**Comparing elastic constant C44 and transverse speed of sound in crystals of two elements**

Each row is one of 12 crystals of two elements, with its elastic constant C44 and transverse speed of sound as calculated with PET-OMAD-S in UPET.

```
crystal	C44 (GPa)	transverse speed of sound (km/s)
SiC7 (P3m1)	293.07	9.7
B6Bi (R-3m)	107.42	4.3
NbAs (NiAs type)	167.05	3.3
TaNi3 (I4/mmm)	131.61	2.9
Sc3In (Cu3Au type)	52.03	2.9
Ru2P (antifluorite)	28.58	2.6
TaW7 (Pm-3)	94.50	2.5
CaPt5 (P6/mmm)	84.88	2.3
MgPd (P4/mmm)	65.43	2.3
NaZn3 (Cu3Au type)	31.64	2.1
Pt3Sn (Cu3Au type)	71.64	1.8
BaPd2 (cubic Laves)	36.50	1.8
```

There's a trend here: go to a higher elastic constant C44 and the transverse speed of sound tends to be higher too. Not every pair fits. With 71.64 GPa, Pt3Sn has a higher elastic constant C44 than Ru2P (28.58 GPa), and still its transverse speed of sound of 1.8 km/s is lower than that of Ru2P, 2.6 km/s.